# Computed formation energy, density and volume per atom of crystals of space group P-43m

This table gives calculated values of the formation energy, density and volume per atom for 11 crystals of space group P-43m. The calculations used MACE-MPA-0 and were carried out in MACE 0.3.16. Unlike the other quantities, the mean atomic mass is determined by the formula alone and was not calculated.

<table>
<tr><th>crystal</th><th>mean atomic mass (u)</th><th>formation energy (eV/atom)</th><th>density (g/cm³)</th><th>volume per atom (Å³)</th></tr>
<tr><td>AlB3P4</td><td>22.91</td><td>-0.2251</td><td>2.851</td><td>13.3</td></tr>
<tr><td>K5Li3O4</td><td>23.36</td><td>-1.1072</td><td>2.101</td><td>18.5</td></tr>
<tr><td>Mg3CdO4</td><td>31.17</td><td>-2.3241</td><td>3.891</td><td>13.3</td></tr>
<tr><td>BeCu3S4</td><td>40.99</td><td>-0.3705</td><td>3.966</td><td>17.2</td></tr>
<tr><td>AlB3As4</td><td>44.89</td><td>0.0774</td><td>4.666</td><td>16.0</td></tr>
<tr><td>GaIn3P4</td><td>67.26</td><td>-0.2678</td><td>4.431</td><td>25.2</td></tr>
<tr><td>AlB3Sb4</td><td>68.31</td><td>0.3363</td><td>5.417</td><td>20.9</td></tr>
<tr><td>Zn3CdSe4</td><td>78.05</td><td>-0.6928</td><td>5.131</td><td>25.3</td></tr>
<tr><td>In4As3P</td><td>89.38</td><td>-0.2433</td><td>5.140</td><td>28.9</td></tr>
<tr><td>In4Sb3N</td><td>104.82</td><td>0.0549</td><td>5.854</td><td>29.7</td></tr>
<tr><td>Hf3Ge4Sn</td><td>118.09</td><td>0.3638</td><td>6.759</td><td>29.0</td></tr>
</table>

The formation energy ranges from -2.3241 eV/atom for Mg3CdO4 to 0.3638 eV/atom for Hf3Ge4Sn. Crystals with a higher formation energy generally have a higher density as well, although the relation is not strict. AlB3P4 and Zn3CdSe4 do not follow the tendency. The formation energy is -0.2251 eV/atom for AlB3P4 and -0.6928 eV/atom for Zn3CdSe4, so higher for AlB3P4, while the density of AlB3P4 (2.851 g/cm³) is lower than that of Zn3CdSe4 (5.131 g/cm³). In the comparison of AlB3As4 with In4As3P, the expected relation is again not observed: AlB3As4 shows the higher formation energy (0.0774 eV/atom versus -0.2433 eV/atom), and yet its density of 4.666 g/cm³ is lower than the value of 5.140 g/cm³ for In4As3P. In the series AlB3P4 -0.2251 eV/atom, AlB3As4 0.0774 eV/atom, AlB3Sb4 0.3363 eV/atom, a single element is replaced by the next one down its group of the periodic table, and the formation energy rises at each step.